The formation energy and effective hole mass of crystals that contain hafnium

With HSE06 in VASP, the formation energy and effective hole mass were calculated for 13 crystals that contain hafnium, and the table collects the results.

```
crystal                formation energy (eV/atom)  hole mass (mₑ)
HfPbN2 (P4/nmm)                             -0.78           0.270
HfZnN2 (R-3m)                               -1.05           0.562
HfSiS4 (I4_1/amd)                           -1.10           0.913
HfIrAs (half-Heusler)                       -1.14           0.152
HfSe2 (Pca2_1)                              -1.34           0.273
CaHfN2 (P4/nmm)                             -1.53           0.615
HfCd4SiO8 (P2/m)                            -1.93           2.413
Hf2SiSnO8 (Immm)                            -2.89           1.550
Ca2HfO4 (I4/mmm)                            -3.28           1.329
HfSiO4 (I4_1/amd)                           -3.39           2.280
SrHfO3 (I4/mcm)                             -3.55           2.014
HfO2 (Pca2_1)                               -3.73           1.824
HfO2 (P2_1/c)                               -3.76           2.417
```

As a tendency, crystals whose effective hole mass is larger have a lower formation energy. An exception is HfCd4SiO8: its effective hole mass is larger than that of HfO2 (Pca2_1) (2.413 mₑ against 1.824 mₑ), yet its formation energy is higher (-1.93 eV/atom against -3.73 eV/atom). The mean effective hole mass is 1.975 mₑ for the 7 crystals that contain oxygen and 0.464 mₑ for all others.